Here 8 films that contain tin appear with their ionisation energy, band gap and surface energy, each computed with PBE using GPAW.

\begin{tabular}{lrrrrr}
\hline
crystal & crystal structure & film & ionisation energy (eV) & band gap (eV) & surface energy (J/m²) \\
\hline
Mg6SiGeSn(100) & Imm2 & 9.2 Å & 3.78 & 0.405 & 0.7 \\
Si3Ge4Sn2C(010) & Cm & 3.9 Å & 4.90 & 0.663 & 0.6 \\
Sn3TeSe2(100) & Immm & 4.4 Å & 4.37 & 0.667 & 0.1 \\
BeSnAs2(11-20) & R3m & 4.0 Å & 5.19 & 0.819 & 0.5 \\
SnPbSe2(100) & P4/nmm & 8.7 Å & 4.47 & 0.831 & 0.2 \\
Sn3Te2Se(11-20) & P-3m1 & 4.5 Å & 4.71 & 1.002 & 0.1 \\
ZnSnO3(0001) & R-3 & 19.1 Å & 6.88 & 1.600 & 0.3 \\
Sr2ZrSnO6(100) & I4/m & 5.8 Å & 5.39 & 2.976 & 0.9 \\
\hline
\end{tabular}

Crystals with a larger band gap mostly have a higher ionisation energy as well. SnPbSe2(100) breaks the pattern relative to Si3Ge4Sn2C(010). Its band gap is larger (0.831 eV against 0.663 eV), and still its ionisation energy is lower (4.47 eV against 4.90 eV).